### Crystals that contain lead: minimum direct gap and volume per atom

Here are the calculated minimum direct gap and volume per atom of 20 crystals that contain lead. Method: LDA, run in VASP 6.6.1. The column with mean atomic mass needs no calculation. The formula fixes it.

| crystal | minimum direct gap (eV) | mean atomic mass (u) | volume per atom (Å³) |
|---|---|---|---|
| Si5PbN8 (Pm) | 1.7 | 33 | 11.2 |
| CaTi2PbO6 (P4/mmm) | 2.1 | 44 | 11.4 |
| SrTi2PbO6 (P4/mmm) | 2.0 | 49 | 11.6 |
| BaTi2PbO6 (Fm-3m) | 1.9 | 54 | 12.1 |
| ScTaPb2O6 (P4/mmm) | 1.9 | 74 | 13.0 |
| ZrTiPb2O6 (Amm2) | 2.1 | 65 | 13.1 |
| Sr2TiPbO6 (Fm-3m) | 2.1 | 53 | 13.2 |
| ZrHf2Pb3O9 (P4/mmm) | 2.4 | 81 | 13.7 |
| ZrSnPb2O6 (Pmm2) | 2.5 | 72 | 13.7 |
| Sr2ZrPbO6 (P4/mmm) | 2.4 | 57 | 14.2 |
| TaPb2BiO6 (R-3) | 1.9 | 90 | 14.5 |
| SnPbBi2O6 (R3) | 2.2 | 84 | 15.1 |
| PbF2 (fluorite) | 4.4 | 82 | 16.4 |
| MgZn4PbS6 (R3m) | 1.2 | 57 | 21.0 |
| MgZn3PbS5 (R3m) | 1.1 | 59 | 21.6 |
| SiPbS4 (P-4m2) | 0.5 | 61 | 22.4 |
| Mg4PbSe5 (Imm2) | 1.6 | 70 | 27.4 |
| Hg4PbSe5 (Imm2) | 0.7 | 140 | 29.8 |
| CsPbBr3 (Pnma) | 2.7 | 116 | 34.3 |
| PbSe (zinc blende) | 0.9 | 143 | 38.1 |

Of all crystals here, PbSe has the largest volume per atom (38.1 Å³) and Si5PbN8 the smallest volume per atom (11.2 Å³). Crystals with a larger volume per atom mostly have a higher mean atomic mass as well. The trend fails for MgZn4PbS6 and ScTaPb2O6. MgZn4PbS6 has the larger volume per atom of the two, 21.0 Å³ against 13.0 Å³. Still, its mean atomic mass is lower, at 57 u against 74 u. Of the crystals, 3 contain selenium. Their mean volume per atom is 31.8 Å³, against 16.0 Å³ for the others.